**Calculated formation energy and volume per atom of crystals of three elements**

For 11 crystals of three elements, this entry gives formation energy and volume per atom as obtained from HSE06 calculations in VASP. The column of mean atomic masses is taken from the formulas and not from the calculations.

```json
[
  {"crystal": "Ca6GeO8 (Fm-3m)", "formation energy (eV/atom)": -2.803, "mean atomic mass (u)": 29.41, "volume per atom (Å³)": 13.924},
  {"crystal": "ZrSnO4 (Pmm2)", "formation energy (eV/atom)": -2.648, "mean atomic mass (u)": 45.66, "volume per atom (Å³)": 12.449},
  {"crystal": "RbCdF3 (cubic perovskite)", "formation energy (eV/atom)": -2.561, "mean atomic mass (u)": 50.97, "volume per atom (Å³)": 17.707},
  {"crystal": "BaZnO2 (R-3m)", "formation energy (eV/atom)": -2.009, "mean atomic mass (u)": 58.68, "volume per atom (Å³)": 22.320},
  {"crystal": "CdZnS2 (I-42d)", "formation energy (eV/atom)": -0.836, "mean atomic mass (u)": 60.48, "volume per atom (Å³)": 22.511},
  {"crystal": "NbRuSb (half-Heusler)", "formation energy (eV/atom)": -0.669, "mean atomic mass (u)": 105.25, "volume per atom (Å³)": 19.102},
  {"crystal": "AlAuTe2 (I-42d)", "formation energy (eV/atom)": -0.409, "mean atomic mass (u)": 119.79, "volume per atom (Å³)": 29.965},
  {"crystal": "MgCuSb (half-Heusler)", "formation energy (eV/atom)": -0.368, "mean atomic mass (u)": 69.87, "volume per atom (Å³)": 19.879},
  {"crystal": "NbCu3Te4 (I-42m)", "formation energy (eV/atom)": -0.208, "mean atomic mass (u)": 99.24, "volume per atom (Å³)": 27.385},
  {"crystal": "AgBiS2 (R3m)", "formation energy (eV/atom)": -0.168, "mean atomic mass (u)": 95.24, "volume per atom (Å³)": 27.536},
  {"crystal": "Al2SbAs (P-6m2)", "formation energy (eV/atom)": -0.135, "mean atomic mass (u)": 62.66, "volume per atom (Å³)": 20.500}
]
```

The formation energy and the mean atomic mass mostly rise together in this table. Compared with NbRuSb, Al2SbAs has a higher formation energy, −0.135 eV/atom against −0.669 eV/atom. Even so, its mean atomic mass of 62.66 u is lower than that of NbRuSb, 105.25 u. Al2SbAs shows the highest formation energy in the table (−0.135 eV/atom), while Ca6GeO8 shows the lowest (−2.803 eV/atom). Among the 3 crystals that contain oxygen, the formation energy averages −2.487 eV/atom. The remaining crystals average −0.669 eV/atom.